# Screening of crystals of space group P4/mmm that contain iodine: volume per atom, Poisson's ratio, transverse speed of sound and longitudinal speed of sound

Calculations with MACE-MPA-0 in MACE provided the volume per atom, Poisson's ratio, transverse speed of sound and longitudinal speed of sound of 14 crystals of space group P4/mmm that contain iodine, which are presented in the following table.

| crystal | volume per atom (Å³) | Poisson's ratio | transverse speed of sound (km/s) | longitudinal speed of sound (km/s) |
|---|---|---|---|---|
| Sc2PI3 | 30.4 | 0.243 | 2.3 | 3.99 |
| Li2IBr | 24.6 | 0.244 | 1.9 | 3.26 |
| SrLi4Se2I2 | 29.0 | 0.309 | 1.7 | 3.33 |
| BaLi4Se2I2 | 30.8 | 0.296 | 1.7 | 3.23 |
| CsSnI2Br | 46.7 | 0.302 | 1.4 | 2.65 |
| Cs2AuPI6 | 40.2 | 0.270 | 1.3 | 2.40 |
| Cs2AlAuI6 | 41.6 | 0.304 | 1.3 | 2.43 |
| Cs2GaAuI6 | 41.6 | 0.302 | 1.2 | 2.32 |
| Cs2InAuI6 | 43.9 | 0.314 | 1.2 | 2.36 |
| Cs2AuSbI6 | 45.4 | 0.299 | 1.2 | 2.26 |
| Cs2AuBiI6 | 47.2 | 0.297 | 1.2 | 2.20 |
| Cs2IBr | 46.4 | 0.290 | 1.1 | 2.07 |
| CsTlIBr2 | 44.2 | 0.349 | 1.1 | 2.24 |
| CsTlI2Br | 47.3 | 0.367 | 1.0 | 2.17 |

- The largest volume per atom in the table belongs to CsTlI2Br, with 47.3 Å³. At the other end of the range lies Li2IBr, with 24.6 Å³.
- An inverse relation between volume per atom and longitudinal speed of sound is apparent. Crystals whose volume per atom is larger generally have a lower longitudinal speed of sound, though not in every case.
- CsSnI2Br and Cs2GaAuI6 go against this tendency. CsSnI2Br has the larger volume per atom of the two (46.7 Å³ against 41.6 Å³). Yet its longitudinal speed of sound is higher: 2.65 km/s against 2.32 km/s.
- The mean volume per atom is 44.5 Å³ for the 10 entries that contain caesium and 28.7 Å³ for all other entries.

It should be kept in mind that such calculations do not show whether every one of these crystals can be synthesised. Some are known only on paper.